This entry records the density and mean nearest-neighbour distance of 13 crystals that contain indium. The values came from MACE-MPA-0 calculations run in MACE. Whether every one of these crystals can actually be made was not settled by the calculations, and some are known only on paper.

\begin{tabular}{lrrr}
\hline
crystal & structure & density (g/cm³) & mean nearest-neighbour distance (Å) \\
\hline
Sr2In2O5 & Ima2 & 5.535 & 2.1873 \\
GaInSb2 & Pm & 5.408 & 2.7424 \\
CrInO3 & R3c & 6.194 & 2.0439 \\
GaIn3As2N2 & P-4m2 & 5.985 & 2.2850 \\
Al3GaIn6B2Sb12 & P1 & 5.213 & 2.5884 \\
Sc3Al3In2N8 & Cm & 5.355 & 2.0962 \\
In2Te2S & Cm & 5.043 & 2.6614 \\
YGa2InO6 & P-3m1 & 5.887 & 2.0120 \\
Ga2InN3 & Imm2 & 6.328 & 1.9928 \\
Ga3In4As5P2 & R3m & 4.963 & 2.5431 \\
AlGa2In2As5 & C2 & 4.923 & 2.5313 \\
InHO & Fddd & 5.854 & 2.0478 \\
LiInS2 & Pna2\_1 & 3.276 & 2.4733 \\
\hline
\end{tabular}

Ga2InN3 came out with the highest density (6.328 g/cm³), while LiInS2 had the lowest density (3.276 g/cm³). The table showed a tendency for the mean nearest-neighbour distance to be smaller in crystals whose density was higher. One case ran the other way: GaInSb2, with the higher density (5.408 g/cm³ against 3.276 g/cm³ for LiInS2), had a mean nearest-neighbour distance of 2.7424 Å, larger than the 2.4733 Å of LiInS2. The mean nearest-neighbour distance of GaInSb2 (2.7424 Å) differed clearly from that of Sc3Al3In2N8 (2.0962 Å), even though their density was nearly equal (5.408 g/cm³ and 5.355 g/cm³). Mean density: 5.867 g/cm³ for the 4 crystals that contain oxygen, 5.166 g/cm³ for the others.